**Volume per atom and density of crystals that contain hydrogen**

Below are the volume per atom and density of 10 crystals that contain hydrogen. They were calculated with PBE. The program was VASP. The column for mean atomic mass needs no calculation. It is taken from the chemical formula.

| crystal | mean atomic mass (u) | volume per atom (Å³) | density (g/cm³) |
|---|---|---|---|
| Mo3H (P-3m1) | 72.21 | 12.5 | 9.6 |
| CdH (rock salt) | 56.71 | 14.2 | 6.6 |
| BiH3 (P6_3/mmc) | 53.00 | 14.0 | 6.3 |
| ZrH (zinc blende) | 46.12 | 13.4 | 5.7 |
| Zr3H2 (P6mm) | 55.14 | 18.1 | 5.1 |
| Mg2MoH (P-3m1) | 36.39 | 14.3 | 4.2 |
| MoH6 (F222) | 14.57 | 8.1 | 3.0 |
| K3HF4 (P1) | 24.29 | 17.7 | 2.3 |
| LiHF2 (C2/m) | 11.49 | 8.6 | 2.2 |
| Mg3H2 (Pm-3m) | 14.99 | 16.3 | 1.5 |

Mo3H has the highest density in the table, at 9.6 g/cm³. Mg3H2 has the lowest, at 1.5 g/cm³. As a rule, a higher density goes with a higher mean atomic mass in this table. BiH3 and Zr3H2 go against this tendency. The density of BiH3 is higher, at 6.3 g/cm³ against 5.1 g/cm³. Yet its mean atomic mass is lower, at 53.00 u against 55.14 u. The lower density of Zr3H2 comes from the room its atoms take up. Its volume per atom is 18.1 Å³, against 14.0 Å³ for BiH3. This holds although Zr3H2 has the heavier atoms. Density is the ratio of mean atomic mass to volume per atom.